Computed gap between filled and empty levels and maximum shift of a host atom of selected point defects in crystals that contain silicon

Below are the gap between filled and empty levels and maximum shift of a host atom of 9 point defects in crystals that contain silicon. All values were calculated with r2SCAN in VASP.

\begin{tabular}{lrrrr}
\hline
crystal & crystal structure & defect & gap between filled and empty levels (eV) & max. shift of a host atom (Å) \\
\hline
Si7Ge3 & C2 & Ge-on-Si antisite (site 3 of 4), cell of 30 atoms & 0.77 & 0.038 \\
Ru4SiGe3 & R3 & Ge-on-Si antisite, cell of 32 atoms & 0.18 & 0.060 \\
SiGeN2O & Cc & Si-on-Ge antisite, cell of 30 atoms & 4.49 & 0.182 \\
Si3Ge3N8 & P-6 & Ge vacancy, cell of 27 atoms & 0.62 & 0.224 \\
SnSiO4 & Cmmm & Si-on-Sn antisite, cell of 24 atoms & 2.88 & 0.232 \\
Si2Ge3SnN8 & Imm2 & Li interstitial, cell of 29 atoms & 0.00 & 0.270 \\
Si3Sn & Cmcm & Si vacancy (next to 2 Si and 2 Sn), cell of 31 atoms & 0.00 & 0.425 \\
SiSn7 & P3m1 & Si vacancy, cell of 31 atoms & 0.00 & 1.549 \\
Si3Ge4Sn3 & R3m & Si vacancy (next to 1 Ge and 3 Si), cell of 29 atoms & 0.00 & 2.098 \\
\hline
\end{tabular}

The maximum shift of a host atom and the gap between filled and empty levels tend to move in opposite directions: a larger maximum shift of a host atom usually goes with a smaller gap between filled and empty levels. The Si-on-Sn antisite in SnSiO4 and the Ge-on-Si antisite in Ru4SiGe3 break the pattern. The maximum shift of a host atom is 0.232 Å for the Si-on-Sn antisite in SnSiO4 and 0.060 Å for the Ge-on-Si antisite in Ru4SiGe3, yet the gap between filled and empty levels of the Si-on-Sn antisite in SnSiO4, 2.88 eV, is larger than the 0.18 eV of the Ge-on-Si antisite in Ru4SiGe3.